The following table summarizes calculated band gaps for 8 crystals of space group R3c. The calculations employed AM05 as implemented in VASP 6.6.1. Structural relaxation preceded the present calculations and was carried out with PBE. Values of the mean atomic mass follow from the formula of each crystal and are not calculation results.

```
crystal   band gap (eV)  mean atomic mass (u)
Ag3BiSe3            0.6                 109.9
Ag3SbSe3            0.6                  97.5
Ag3AsSe3            0.8                  90.8
Ag3PSe3             0.9                  84.5
LiTaO3              3.6                  47.2
NaNbO3              2.8                  32.8
LiNbO3              3.5                  29.6
ScAlO3              4.7                  24.0
```

The mean band gap is 0.7 eV for the 4 crystals that contain selenium and 3.6 eV for all others. With some exceptions, the crystals with a larger band gap show a lower mean atomic mass. This tendency is not without exceptions. Although LiTaO3 has the larger band gap (3.6 eV against 2.8 eV for NaNbO3), its mean atomic mass of 47.2 u is higher than that of NaNbO3, 32.8 u. Calculations at the AM05 level generally yield band gaps that are smaller than the experimental values.